The transverse speed of sound, longitudinal speed of sound and density given here for 12 crystals of four elements come from PET-OMAD-S calculations in UPET. Calculations of this kind do not show whether all of these crystals can be made. Some exist only on paper.

```
crystal	structure	transverse speed of sound (km/s)	longitudinal speed of sound (km/s)	density (g/cm³)
Ta2NbCN2	P-6m2	3.7	6.5	12.61
Hf2Ta2NbC5	Imm2	3.6	6.2	12.68
Zn3Be2Hg3S8	P3m1	2.2	4.3	5.57
AlGa3In2Sb6	P31m	2.0	3.7	5.42
La2ZnNiS6	R-3	2.0	4.5	5.16
Y3Mg3Ag2Hg	Amm2	1.8	3.6	6.11
AgHgPS3	Cc	1.6	3.2	5.74
Cd4TeSe2S	Cm	1.6	3.5	5.57
Zn2Pb6Se5S3	Pm	1.6	3.1	7.32
Ga2Tl2Te3Se	Cmcm	1.4	2.5	7.35
CdHg2Se2S	Cmc2_1	1.4	3.2	7.12
CuAgPdBi	P3m1	1.1	3.2	10.98
```

The density ranges from 5.16 g/cm³ for La2ZnNiS6 to 12.68 g/cm³ for Hf2Ta2NbC5. The density and the longitudinal speed of sound show no clear relation in this table. Mean density: 6.08 g/cm³ for the 6 crystals that contain sulfur, 9.19 g/cm³ for the rest.